Comparing crystals of space group P6_3/mmc by transverse speed of sound, maximum zone-centre phonon frequency without LO shift and Young's modulus

The following table holds results for 12 crystals of space group P6_3/mmc, namely their transverse speed of sound, maximum zone-centre phonon frequency without LO shift and Young's modulus. These were computed with PET-OMat-S in UPET.

```
crystal   transverse speed of sound (km/s)  max. phonon at Γ, no LO shift (cm⁻¹)  Young's modulus (GPa)
Au                                    0.74                                   135                     29
LaGaAu                                1.61                                   163                     65
Zr2NbC                                1.92                                   542                     72
FeMoSn                                2.00                                   227                    105
Ti2SnP                                2.98                                   418                    129
MnAl2Si                               3.72                                   382                    150
Hf3Ta2Si                              2.13                                   450                    151
YAl3NiPd                              3.39                                   458                    159
Cr2AlN                                3.49                                   586                    168
Ti2GaFe3                              3.14                                   372                    180
AlMo3C2                               3.71                                   619                    268
WMo2N3                                4.38                                   568                    544
```

The maximum zone-centre phonon frequency without LO shift ranges from 135 cm⁻¹ for Au to 619 cm⁻¹ for AlMo3C2. In this table, a higher maximum zone-centre phonon frequency without LO shift mostly goes along with a higher Young's modulus. Ti2GaFe3 and Zr2NbC are one counterexample. The maximum zone-centre phonon frequency without LO shift of Zr2NbC (542 cm⁻¹) is higher than that of Ti2GaFe3 (372 cm⁻¹), but the Young's modulus of Zr2NbC (72 GPa) is lower than that of Ti2GaFe3 (180 GPa). The 4 crystals that contain aluminium have a mean maximum zone-centre phonon frequency without LO shift of 511 cm⁻¹, against 359 cm⁻¹ for the rest.